# Calculated change in volume per atom and distance to the site's neighbours for point defects in crystals that contain nitrogen

Using LDA in CP2K, we computed the change in volume per atom and distance to the site's neighbours of 13 point defects in crystals that contain nitrogen. The table summarizes these results.

| crystal | crystal structure | defect | change in volume (%) | mean distance to neighbours (Å) |
|---|---|---|---|---|
| Al8P3N5 | P3m1 | 12.5% Pb | 10.34 | 2.5525 |
| Sc5AlN6 | P2/m | Se-doped, cell of 24 atoms | 6.03 | 2.4076 |
| Sc3InN4 | I4/mmm | 25% C | 2.32 | 2.2717 |
| Ge3N4 | Fd-3m | O-doped, cell of 28 atoms | 1.09 | 2.0442 |
| Ga3In2N5 | R3m | 20% O | 1.04 | 2.1378 |
| Sc2AlN3 | P2/m | 4.17% C | 0.45 | 2.1594 |
| YScInN3 | C2/m | 25% Cd | 0.36 | 2.4527 |
| InN | zinc blende | 6.25% Zr | 0.33 | 2.0653 |
| MoN | P6_3mc | 12.5% O | 0.25 | 2.2052 |
| Sc2AlGaN4 | I-4 | Ge-doped, cell of 32 atoms | 0.21 | 1.8590 |
| Ti4ZnPbN2 | P-6m2 | 25% O | 0.04 | 2.0666 |
| CrMo3CN3 | P3m1 | O-doped, cell of 32 atoms | 0.01 | 2.1972 |
| Ca3BiN | Pm-3m | 25% Sn | -0.08 | 3.3747 |

We find no clear trend between the distance to the site's neighbours and the change in volume per atom.